Here we look at 9 crystals of space group I-4m2. Their elastic constant C12, minimum optical phonon frequency and mean nearest-neighbour distance were calculated with PET-OMAD-S, using UPET, and are given in the table.

```
crystal,C12 (GPa),min. optical phonon at Γ (cm⁻¹),mean nearest-neighbour distance (Å)
TiMoC,126.98,151.6,2.0394
AlIn2As2P,27.73,57.6,2.5112
Nb2Ge2SnC,46.29,49.5,2.3463
WGeO4,81.93,21.3,1.9554
In2BSb3,32.07,36.9,2.5859
NbGeO4,75.54,148.7,1.9735
BaSrSi4,39.17,109.5,2.6316
SiGe9,26.42,60.2,2.4391
HfTaNb2C4,122.05,135.1,2.2296
```

Crystals with a larger mean nearest-neighbour distance mostly have a lower elastic constant C12. This does not hold for BaSrSi4 and SiGe9, though: the mean nearest-neighbour distance of BaSrSi4 is larger (2.6316 Å compared with 2.4391 Å), yet its elastic constant C12 is higher than that of SiGe9 (39.17 GPa compared with 26.42 GPa).

The same thing happens with TiMoC and WGeO4. Even though TiMoC has the larger mean nearest-neighbour distance, at 2.0394 Å versus 1.9554 Å, its elastic constant C12 is higher: 126.98 GPa for TiMoC and 81.93 GPa for WGeO4. The mean nearest-neighbour distance ranges from 1.9554 Å for WGeO4 up to 2.6316 Å for BaSrSi4.